### Computed band gaps for crystals that contain indium

Calculated values of the band gaps are reported for 12 crystals that contain indium. GPAW was used throughout, with HSE06@PBE as the method. The structures used here were obtained from a preceding relaxation with PBEsol. The values of the mean atomic mass follow from the formula of each crystal and are not computed quantities.

| crystal | structure | mean atomic mass (u) | band gap (eV) |
|---|---|---|---|
| Al3InO6 | Cm | 29.2 | 4.990 |
| AlGa3InN5 | P2/m | 42.1 | 1.820 |
| In4SiSnO10 | Amm2 | 47.9 | 2.861 |
| AlIn7O12 | P1 | 51.1 | 2.711 |
| AlIn3N4 | Cm | 53.4 | 1.374 |
| Al2InAs2P | Cm | 58.3 | 1.933 |
| Ga5InAs2P4 | Cm | 61.4 | 1.591 |
| Al2In3SbP4 | Cm | 64.4 | 1.064 |
| In3SbS3 | R3c | 80.3 | 1.425 |
| Cs2InAgBr3Cl3 | Fmm2 | 83.5 | 1.560 |
| InAlSb2 | I-42d | 96.3 | 1.212 |
| InAlSb2 | P-4m2 | 96.3 | 1.210 |

- Of all entries, Al3InO6 shows the largest band gap (4.990 eV) and Al2In3SbP4 the smallest (1.064 eV).
- On the whole, crystals with a higher mean atomic mass are found to have a smaller band gap.
- Contrary to this tendency, AlIn7O12 has a higher mean atomic mass than AlGa3InN5 (51.1 u against 42.1 u), while its band gap is larger (2.711 eV against 1.820 eV).
- The 3 crystals that contain oxygen have a mean band gap of 3.521 eV, compared with 1.465 eV for the others.